## Ionisation energy and minimum direct gap of films with (11-20) faces

rev-vdW-DF2 calculations performed in CP2K 2026.2 provide the ionisation energy and minimum direct gap of the 6 films with (11-20) faces collected here. The crystal structures used here had previously been relaxed with r2SCAN.

| crystal | crystal structure | film | ionisation energy (eV) | minimum direct gap (eV) |
|---|---|---|---|---|
| Ga2In2AsN3(11-20) | R3m | 3.5 Å | 5.6 | 1.6 |
| AlBN2(11-20) | R3m | 8.5 Å | 5.3 | 2.6 |
| In5As4P(11-20) | R3m | 8.6 Å | 5.1 | 0.9 |
| Si3Ge2C(11-20) | P3m1 | 3.6 Å | 5.0 | 0.8 |
| Ge3Sn2Te4Se(11-20) | R3m | 4.3 Å | 4.9 | 0.9 |
| Sc3AlN4(11-20) | R-3m | 7.8 Å | 3.6 | 0.3 |

A larger minimum direct gap is, for most entries, accompanied by a higher ionisation energy. Compared with Ga2In2AsN3(11-20), AlBN2(11-20) combines a larger minimum direct gap (2.6 eV versus 1.6 eV) with a lower ionisation energy (5.3 eV versus 5.6 eV), contrary to the tendency stated above. The highest ionisation energy in the table belongs to Ga2In2AsN3(11-20) (5.6 eV), the lowest ionisation energy to Sc3AlN4(11-20) (3.6 eV).